## Substitution energy, change in volume per atom and gap between filled and empty levels in a set of point defects in crystals that contain silver

For 9 point defects in crystals that contain silver, the substitution energy, change in volume per atom and gap between filled and empty levels given below were calculated with r2SCAN using the unnamed plane-wave code.

```
crystal        crystal structure                      defect  substitution energy (eV)  change in volume (%)  gap between filled and empty levels (eV)
GaCd2AgTe4                 I-42m  Sn-doped, cell of 32 atoms                      1.17                  2.10                                      0.00
ZnAg2SiO4                     Pc  Cd-doped, cell of 32 atoms                      1.01                  2.10                                      0.87
ZnAg2I4                   Pmn2_1  Hg-doped, cell of 28 atoms                      1.04                  1.23                                      2.09
AlAgHg2S4                  I-42m  Zn-doped, cell of 40 atoms                     -0.27                  0.04                                      0.00
Ga2CuAgTe2Se2                 C2  Sb-doped, cell of 40 atoms                      1.11                 -0.09                                      0.00
ZnAg2GeSe4                   I-4  Ga-doped, cell of 40 atoms                     -0.46                 -0.29                                      0.00
GaAgO2                      R-3m  Al-doped, cell of 52 atoms                     -2.98                 -0.62                                      1.16
CuAgHgSiSe4                  I-4  Zn-doped, cell of 32 atoms                     -0.80                 -1.49                                      0.29
AlAgTe2                    I-42d  Ge-doped, cell of 32 atoms                      2.33                 -1.86                                      0.52
```

A mean gap between filled and empty levels of 0.10 eV holds for the 3 crystals that contain selenium, against 0.77 eV for the rest. Sorting the crystals by gap between filled and empty levels gives no clear pattern in their substitution energy. All defects here carry no charge. Their energies assume that atoms are exchanged with the pure elements.